**Calculated minimum optical phonon frequency, volume per atom and formation energy of crystals that contain barium**

What follows is a table of 8 crystals that contain barium together with their minimum optical phonon frequency, volume per atom and formation energy, each value calculated with MACE-MPA-0 in MACE.

| crystal | structure | min. optical phonon at Γ (cm⁻¹) | volume per atom (Å³) | formation energy (eV/atom) |
|---|---|---|---|---|
| BaBeTe2 | R-3m | −159.19 | 29.7 | −0.59 |
| Ba2La2CuO6 | I4/mmm | −60.62 | 17.3 | −2.63 |
| BaZrAl2O6 | P2_1/m | −216.75 | 14.7 | −2.99 |
| BaSrZn2Ge2 | P-6m2 | 60.62 | 26.9 | −0.51 |
| Ba3Ti2SnO9 | Cm | 59.61 | 13.6 | −2.92 |
| BaSrCu2O4 | Amm2 | 61.68 | 16.0 | −1.80 |
| Ba4TiRuO8 | Cmmm | 74.55 | 15.9 | −2.63 |
| BaTiAl2O6 | R32 | −340.57 | 11.2 | −2.78 |

In general, a larger volume per atom goes along with a higher formation energy in these crystals, with some exceptions. The tendency does not hold for BaZrAl2O6 and BaTiAl2O6. Here the crystal with the larger volume per atom is BaZrAl2O6 (14.7 Å³ against 11.2 Å³), but the formation energy of BaZrAl2O6 (−2.99 eV/atom) is lower than that of BaTiAl2O6 (−2.78 eV/atom). If the crystals that contain titanium are taken separately, their 3 values of formation energy average −2.78 eV/atom, whereas the others average −1.70 eV/atom.

The workflow reports imaginary phonon frequencies as negative numbers, so any negative entry in the table indicates that the structure is unstable in this form.